# Table of elastic constant C33 and formation energy for crystals of space group R3m that contain copper

This table holds elastic constant C33 and formation energy for 16 crystals of space group R3m that contain copper. The values come from PET-OMat-S calculations in UPET.

<table>
<tr><th>crystal</th><th>C33 (GPa)</th><th>formation energy (eV/atom)</th></tr>
<tr><td>NiCu2Ag3Sn2</td><td>131</td><td>0.044</td></tr>
<tr><td>CuSbSe2</td><td>71</td><td>−0.029</td></tr>
<tr><td>CuGeTeS</td><td>96</td><td>−0.043</td></tr>
<tr><td>Al2CoCu2</td><td>235</td><td>−0.008</td></tr>
<tr><td>Mg4Cu4Se3S5</td><td>92</td><td>−0.677</td></tr>
<tr><td>Al2CoCu</td><td>238</td><td>−0.026</td></tr>
<tr><td>CuBS2</td><td>232</td><td>−0.118</td></tr>
<tr><td>CuSbTe2</td><td>64</td><td>0.069</td></tr>
<tr><td>Al2Ni2Cu3</td><td>267</td><td>−0.125</td></tr>
<tr><td>CuSbS2</td><td>92</td><td>−0.031</td></tr>
<tr><td>TiAl2Cu</td><td>246</td><td>−0.088</td></tr>
<tr><td>CuHgTeS</td><td>100</td><td>−0.064</td></tr>
<tr><td>Ni4CuAgSn2</td><td>204</td><td>0.018</td></tr>
<tr><td>Al2Co2Cu3</td><td>249</td><td>0.023</td></tr>
<tr><td>CuRuTeSe</td><td>103</td><td>0.121</td></tr>
<tr><td>CoNi2Cu</td><td>340</td><td>0.037</td></tr>
</table>

The formation energy does not follow the elastic constant C33 in any clear way here. Mean formation energy: −0.187 eV/atom for the 5 crystals that contain sulfur, 0.003 eV/atom for the rest.